## Calculated formation energy, mean nearest-neighbour distance and band gap of crystals that contain oxygen

For 11 crystals that contain oxygen we calculated the formation energy, mean nearest-neighbour distance and band gap with PBEsol, running Quantum ESPRESSO, and the results are summarised below. The mean atomic mass follows from the formula alone and needs no calculation.

```
crystal             formation energy (eV/atom)  mean atomic mass (u)  mean nearest-neighbour distance (Å)  band gap (eV)
Li2InRhO4 (P-3m1)                        −1.40                  37.0                               1.8545          0.374
BaSrRh2O6 (P4/mmm)                       −1.62                  52.7                               2.1347          0.000
BaZnSO (Cmcm)                            −1.86                  62.7                               2.2730          2.152
BaRuO3 (P6_3/mmc)                        −1.89                  57.3                               2.1562          0.000
LaNbPb2O6 (P4/mmm)                       −1.93                  74.2                               2.2432          0.000
NbMnO4 (Cmmm)                            −2.27                  35.3                               1.9518          0.000
Li2TaNbO6 (P4/m)                         −2.62                  38.4                               2.0473          2.042
La2NiO4 (I4/mmm)                         −2.69                  57.2                               2.1788          0.000
Ti3VO8 (Cm)                              −2.96                  26.9                               1.8318          0.185
Ti2O3 (R-3c)                             −3.03                  28.7                               1.9997          0.000
SrSc2TiO6 (R32)                          −3.18                  32.1                               1.9551          2.320
```

On the whole, the mean atomic mass is higher where the mean nearest-neighbour distance is larger. The tendency does not hold for Ti2O3 against Li2InRhO4: the mean nearest-neighbour distance is larger for Ti2O3 (1.9997 Å against 1.8545 Å), whereas its mean atomic mass is lower (28.7 u against 37.0 u). At the top end, BaZnSO reaches a mean nearest-neighbour distance of 2.2730 Å, and at the bottom end Ti3VO8 has 1.8318 Å.